Point defects in crystals that contain tungsten: computed distance to the site's neighbours, change in volume per atom and maximum atomic spin moment

This entry collects distance to the site's neighbours, change in volume per atom and maximum atomic spin moment of 6 point defects in crystals that contain tungsten, each obtained with PBEsol in SIESTA 5.4.2.

| crystal | crystal structure | defect | mean distance to neighbours (Å) | change in volume (%) | max. spin moment of an atom (μB) |
|---|---|---|---|---|---|
| BaWO4 | I4_1/a | Cs-doped, cell of 24 atoms | 2.912 | 3.82 | 0.101 |
| CaWO4 | I4_1/a | Ta-doped, cell of 24 atoms | 1.873 | −0.51 | 0.140 |
| WMoO6 | P4mm | 8.33% N | 1.822 | 0.73 | 0.620 |
| SrWO4 | I4_1/a | 6.25% N | 1.853 | 0.62 | 0.712 |
| WO3 | P4/nmm | Rh-doped, cell of 32 atoms | 1.890 | −0.71 | 0.833 |
| TlW6O18 | P6mm | Mn-doped, cell of 25 atoms | 1.865 | −1.77 | 1.619 |

Where the maximum atomic spin moment is larger, the change in volume per atom is mostly smaller. Compare WMoO6 with 8.33% N with Ta-doped CaWO4: the maximum atomic spin moment is 0.620 μB against 0.140 μB, while the change in volume per atom is 0.73 % against −0.51 %, so the change in volume per atom of WMoO6 with 8.33% N is larger despite its larger maximum atomic spin moment. The change in volume per atom of Cs-doped BaWO4, 3.82 %, is the largest change in volume per atom listed, while that of Mn-doped TlW6O18, −1.77 %, is the smallest change in volume per atom.